## Computed density, lattice parameter a and density of states near the Fermi level, crystals with the Heusler structure

For 9 crystals with the Heusler structure I calculated the density, lattice parameter a and density of states near the Fermi level with r2SCAN, using the unnamed plane-wave code. The results are in the table. The mean atomic mass in the table is not a calculated result. It follows from the formula.

<table>
<tr><th>crystal</th><th>density (g/cm³)</th><th>mean atomic mass (u)</th><th>a (Å)</th><th>DOS within 0.2 eV of the Fermi level (states/eV per atom)</th></tr>
<tr><td>TmInCu2</td><td>9.66</td><td>102.71</td><td>6.5626</td><td>2.23</td></tr>
<tr><td>ScCd2Ru</td><td>8.46</td><td>92.71</td><td>6.6275</td><td>1.07</td></tr>
<tr><td>ScZn2Ru</td><td>7.61</td><td>69.20</td><td>6.2295</td><td>0.98</td></tr>
<tr><td>TiHgPt2</td><td>15.99</td><td>159.65</td><td>6.4256</td><td>0.61</td></tr>
<tr><td>LiSc2Ir</td><td>6.93</td><td>72.27</td><td>6.5182</td><td>0.61</td></tr>
<tr><td>CrCo2Si</td><td>7.53</td><td>49.49</td><td>5.5894</td><td>0.45</td></tr>
<tr><td>ScGa2Ru</td><td>7.76</td><td>71.37</td><td>6.2523</td><td>0.40</td></tr>
<tr><td>TiAlCu2</td><td>6.27</td><td>50.49</td><td>5.9806</td><td>0.39</td></tr>
<tr><td>TaInRu2</td><td>13.04</td><td>124.48</td><td>6.3291</td><td>0.13</td></tr>
</table>

I get the largest lattice parameter a for ScCd2Ru, at 6.6275 Å, and the smallest lattice parameter a for CrCo2Si, at 5.5894 Å. On the whole, the lattice parameter a is larger where the mean atomic mass is higher. An exception is TiHgPt2: its mean atomic mass is higher than that of ScCd2Ru (159.65 u against 92.71 u), yet its lattice parameter a is smaller (6.4256 Å against 6.6275 Å).